**Table of Poisson's ratio, lattice parameter a and bulk modulus for crystals of space group Pm-3m that contain boron**

The table lists the Poisson's ratio, lattice parameter a and bulk modulus of 6 crystals of space group Pm-3m that contain boron, calculated with LDA in CP2K.

| crystal | Poisson's ratio | a (Å) | bulk modulus (GPa) |
|---|---|---|---|
| Sc3InB | 0.23 | 4.581 | 87 |
| Sc3PbB | 0.17 | 4.570 | 89 |
| Sc3BBi | 0.19 | 4.573 | 89 |
| CaB6 | 0.26 | 4.092 | 156 |
| LaB6 | 0.20 | 4.102 | 185 |
| Sc3SnB | 0.18 | 4.550 | 93 |

A higher bulk modulus generally goes with a smaller lattice parameter a. The trend does not hold for LaB6 against CaB6. Although LaB6 has a higher bulk modulus, 185 GPa compared with 156 GPa, its lattice parameter a of 4.102 Å is larger than the 4.092 Å of CaB6. The bulk modulus ranges from 87 GPa for Sc3InB to 185 GPa for LaB6.